Point defects in crystals that contain oxygen: maximum atomic spin moment and maximum gap near the Fermi level from calculation

Each of the 15 point defects in crystals that contain oxygen in this table has its maximum atomic spin moment and maximum gap near the Fermi level from an rSCAN calculation run in VASP. The atomic positions and cell shapes were taken from PBEsol relaxations done beforehand.

```
crystal	crystal structure	defect	max. spin moment of an atom (μB)	max. gap near the Fermi level (eV)
LiTaGeO5	C2/c	In-doped, cell of 32 atoms	0.2	4.24
Ge3SnO8	Immm	Ge vacancy (site 2 of 2), cell of 35 atoms	0.5	1.63
Al3InO6	R3	Pb-doped, cell of 40 atoms	0.3	2.05
Li2MnSiO4	I-42m	O vacancy (site 2 of 2), cell of 31 atoms	4.5	2.31
LaN3O6	R3m	16.7% C	0.3	1.58
PdSeO4	C2/c	25% Ag	0.4	1.25
RbTlO	P4/nmm	P-doped, cell of 24 atoms	0.2	0.37
CuCrO2	C2/m	O vacancy, cell of 31 atoms	2.9	1.26
GaAgO2	R-3m	O interstitial, cell of 29 atoms	0.6	0.55
SiGeO4	Cmmm	Ge vacancy, +2% biaxial strain in the (001) plane, cell of 23 atoms	0.5	3.16
CdSnO3	C2/m	Sn vacancy, cell of 29 atoms	0.9	0.60
GeO2	P4_2/mnm	Ge vacancy, −2% biaxial strain in the (001) plane, cell of 23 atoms	0.6	2.27
Li2TaNbO6	R3	Mo-doped, cell of 40 atoms	0.7	2.71
GeSnO4	Pmn2_1	Sn vacancy, cell of 23 atoms	0.6	0.88
BaLi2Ta2O7	I4/mmm	Li vacancy, cell of 23 atoms	0.1	2.62
```

P-doped RbTlO has the smallest maximum gap near the Fermi level in the set, 0.37 eV, while that of In-doped LiTaGeO5 is the largest, at 4.24 eV. Set against each other, the maximum gaps near the Fermi level and maximum atomic spin moments of these crystals scatter without a clear pattern. Among the 3 crystals that contain tantalum, the mean maximum gap near the Fermi level is 3.19 eV, compared with 1.49 eV among the others.